We calculated the density of states near the Fermi level and work function of 8 films with (100) faces using vdW-DF-cx as implemented in SIESTA, and the results are collected in the following table. All calculations were carried out on structures that had been relaxed beforehand using r2SCAN.

\begin{tabular}{lrrrr}
\hline
crystal & crystal structure & film & DOS within 0.2 eV of the Fermi level (states/eV per atom) & work function (eV) \\
\hline
WMo(100) & C2/m & 8.9 Å & 0.82 & 4.4 \\
Si7C(100) & C2/m & 11.2 Å & 0.34 & 4.4 \\
Mg2Cu2SnSb(100) & Pmn2\_1 & 8.7 Å & 0.37 & 4.0 \\
NbAl3(100) & I4/mmm & 5.7 Å & 0.67 & 4.2 \\
TiAl(100) & P4/nmm & 5.6 Å & 0.92 & 3.3 \\
RuMo(100) & C2 & 7.0 Å & 1.07 & 4.0 \\
In2Ag(100) & I4/mcm & 13.6 Å & 0.44 & 3.9 \\
ZrNi2Si2(100) & I4/mmm & 5.6 Å & 0.80 & 4.4 \\
\hline
\end{tabular}

Within this table, the work function and the density of states near the Fermi level show no clear relation to each other.